We calculate the substitution energy and distance to the site's neighbours of 15 phosphorus-doped crystals that contain carbon with SevenNet-0, using SevenNet 0.13.0, and collect the results in the table below.

| crystal | crystal structure | defect | substitution energy (eV) | mean distance to neighbours (Å) |
|---|---|---|---|---|
| Y2C2IBr | – | P-doped, sheet, cell of 24 atoms | 3.07 | 2.6626 |
| C | – | P-doped, sheet, cell of 54 atoms | 1.87 | 1.7217 |
| ZrHfC2 | R-3m | P-doped, cell of 28 atoms | −0.01 | 2.4966 |
| ZrNbCN | P4/mmm | P-doped, +3.6% biaxial strain in the (001) plane, cell of 32 atoms | −0.02 | 2.4945 |
| Si5GeC4 | Cm | P-doped, cell of 30 atoms | 0.88 | 1.8634 |
| Si5SnC6 | P3m1 | P-doped, cell of 48 atoms | 0.92 | 2.2958 |
| VSi3C4 | P3m1 | P-doped, cell of 32 atoms | 1.28 | 2.1923 |
| Si5C | P-6m2 | P-doped, cell of 36 atoms | −0.73 | 2.2998 |
| TiTaCN | R3m | P-doped, cell of 28 atoms | 0.86 | 2.3786 |
| Hf4CN3 | R-3m | P-doped, cell of 32 atoms | 2.68 | 2.4462 |
| Si4GeC3 | P-43m | P-doped, cell of 32 atoms | −1.69 | 2.2512 |
| Al4C3 | R-3m | P-doped, +1.5% biaxial strain in the (0001) plane, cell of 28 atoms | −0.14 | 2.3144 |
| Hf2CN | R-3m | P-doped, cell of 28 atoms | 0.78 | 2.4663 |
| SiCO4 | I4_1md | P-doped, cell of 24 atoms | 4.76 | 1.5890 |
| SnGeSiC | R3m | P-doped, cell of 28 atoms | −1.23 | 2.2451 |

Of all entries, P-doped SiCO4 shows the highest substitution energy (4.76 eV) and P-doped Si4GeC3 the lowest (−1.69 eV). The substitution energy and the distance to the site's neighbours show no clear relation in this table. Averaged over the 3 crystals that contain germanium, the substitution energy comes to −0.68 eV. The other crystals give a mean of 1.28 eV. For the defect energies, we use neutral defects and exchange atoms with the pure elements.